Crystals of space group Cm and their calculated minimum direct gaps

What you see in the table are the minimum direct gaps of 8 crystals of space group Cm, calculated with PBE using ABINIT. The mean atomic mass is not a calculated result. It follows directly from the formula.

```
crystal      mean atomic mass (u)  minimum direct gap (eV)
Zn2Al3GaO8                     29                     2.29
Al2Ga2Sb3As                    79                     0.23
ZnCd3S4                        66                     1.21
Al3GaAs3P                      51                     1.39
MgZn5O6                        37                     1.06
ZnCd3Te4                      114                     0.67
AlIn3O6                        47                     1.01
ZnCd3Se4                       90                     0.60
```

As a rough pattern, crystals with a larger minimum direct gap tend to have a lower mean atomic mass, though not every pair follows it. ZnCd3S4 and AlIn3O6 go against the trend. ZnCd3S4 has the larger minimum direct gap of the two (1.21 eV versus 1.01 eV), but its mean atomic mass of 66 u is higher than the 47 u we get for AlIn3O6.

Comparing Al3GaAs3P with MgZn5O6 likewise goes against the trend. With 1.39 eV, Al3GaAs3P has a larger minimum direct gap than MgZn5O6 at 1.06 eV, but Al3GaAs3P ends up with a mean atomic mass of 51 u, which is higher than the 37 u we get for MgZn5O6. Going down a group doesn't give a clean trend this time: ZnCd3S4 1.21 eV, ZnCd3Se4 0.60 eV, ZnCd3Te4 0.67 eV. The minimum direct gap goes up at some steps and down at others.